We calculated the volume per atom and density of 12 crystals of space group Cmmm with CHGNet 0.3.0 in the chgnet package and give the results in the table. Mean atomic masses are given for comparison. They follow from the formula and are not an output of the calculations.

```
crystal     mean atomic mass (u)  volume per atom (Å³)  density (g/cm³)
TiVO4                         27                 10.51            4.286
Ti3VO8                        27                 10.61            4.208
TiNbO4                        34                 11.50            4.928
ZrSiO4                        31                 10.54            4.814
SrZn2O3                       44                 14.41            5.117
AgW                          146                 16.91           14.322
MnCuF4                        32                 12.57            4.282
GeSnO4                        43                 11.17            6.328
HfSnS4                        71                 23.32            5.049
Ag2Pt3Ru5                    131                 15.34           14.145
HfTi2Pb3O9                    69                 13.27            8.676
TaW2O8                        62                 12.18            8.389
```

In most cases a crystal whose volume per atom is larger than another's also has a mean atomic mass that is higher. This does not hold for MnCuF4 against GeSnO4. With 12.57 Å³ its volume per atom is larger than the 11.17 Å³ of GeSnO4, but its mean atomic mass is lower: 32 u compared with 43 u.